# Electron affinity, surface energy and minimum direct gap of films that contain germanium

We calculated the electron affinity, surface energy and minimum direct gap of 13 films that contain germanium with PBEsol, using GPAW. The table collects the results.

```
crystal            crystal structure    film  electron affinity (eV)  surface energy (J/m²)  minimum direct gap (eV)
K2GeF6(10-10)                  P-3m1   9.7 Å                    1.34                   0.20                    6.056
K3AuGe4(100)                    Pmmn  16.4 Å                    2.84                   0.35                    0.289
Ge2SnS3(11-20)                  P3m1   3.8 Å                    3.81                   0.20                    1.431
GeSnTeSe(010)                     Cm  10.4 Å                    4.11                   0.35                    0.562
MgGeAs2(010)                  Pna2_1   4.2 Å                    4.12                   0.52                    1.296
GeSn2C(100)                   Pmn2_1   7.8 Å                    4.17                   0.90                    0.521
Ge3SnTe2Se2(010)                  Cm   6.2 Å                    4.19                   0.43                    0.686
Ge4Sn2Te3Se3(010)                 Cm   6.3 Å                    4.25                   0.41                    0.746
Si3GeC2(110)                  C222_1   9.1 Å                    4.29                   1.37                    0.690
MgGeN2(11-20)                   P3m1   4.8 Å                    4.41                   1.41                    0.870
CdCu2GeSe4(100)                I-42m  11.5 Å                    4.88                   0.68                    0.766
ZnGeN2(11-20)                   P3m1   4.8 Å                    5.08                   1.44                    0.560
Ge2SnO6(001)                    C2/c   8.0 Å                    6.00                   1.42                    1.079
```

Crystals with a higher surface energy mostly have a larger electron affinity too. Ge4Sn2Te3Se3(010) and MgGeAs2(010) are one counterexample. The surface energy of MgGeAs2(010) (0.52 J/m²) is higher than that of Ge4Sn2Te3Se3(010) (0.41 J/m²), but the electron affinity of MgGeAs2(010) (4.12 eV) is smaller than that of Ge4Sn2Te3Se3(010) (4.25 eV). The electron affinity ranges from 1.34 eV for K2GeF6(10-10) up to 6.00 eV for Ge2SnO6(001).